## Data brief on crystals of space group Pm-3m: refractive index, Young's modulus, heat capacity at 300 K and Debye temperature

The table holds calculated refractive index, Young's modulus, heat capacity at 300 K and Debye temperature for 17 crystals of space group Pm-3m. All runs used PBEsol in VASP 6.6.1.

```
crystal	long-wavelength refractive index	Young's modulus (GPa)	isobaric heat capacity at 300 K (J/(K·mol of atoms))	elastic Debye temperature (K)
Rb4ICl3	1.6	18.4	26.6	149.9
K8TeSe3	1.8	21.1	25.3	180.5
CsK3Cl4	1.6	22.1	26.0	194.0
K4BrCl3	1.6	23.9	25.8	214.4
Cs3RbF4	1.5	30.3	25.8	180.1
LiAg3Br4	2.4	32.6	26.2	166.9
Ba3SrCl8	1.7	35.6	25.0	207.5
Na8Se3S	2.0	40.2	24.5	286.3
Ba4Te3Se	2.5	47.5	25.1	183.4
Li8Te3S	2.2	52.7	22.7	314.5
SrCa3Te4	2.6	60.0	24.7	237.5
Cd3PbF8	1.8	73.5	23.7	274.3
Sr4Se3S	2.3	75.2	24.6	281.5
BaSr3S4	2.2	78.8	24.2	309.4
Sr3PbF8	1.6	82.8	23.6	320.7
Sr3CaO4	2.0	156.5	23.0	478.7
Mg3CdO4	2.0	226.2	20.9	646.8
```

Where the Debye temperature is higher, the heat capacity at 300 K is usually lower. Compare K4BrCl3 with Ba4Te3Se: K4BrCl3 has the higher Debye temperature (214.4 K versus 183.4 K), but a heat capacity at 300 K (25.8 J/(K·mol of atoms)) that is higher than that of Ba4Te3Se (25.1 J/(K·mol of atoms)). Averaged over the 4 crystals that contain chlorine, the heat capacity at 300 K is 25.9 J/(K·mol of atoms), against 24.2 J/(K·mol of atoms) for the rest. The highest heat capacity at 300 K in the table belongs to Rb4ICl3, at 26.6 J/(K·mol of atoms), and the lowest to Mg3CdO4, at 20.9 J/(K·mol of atoms).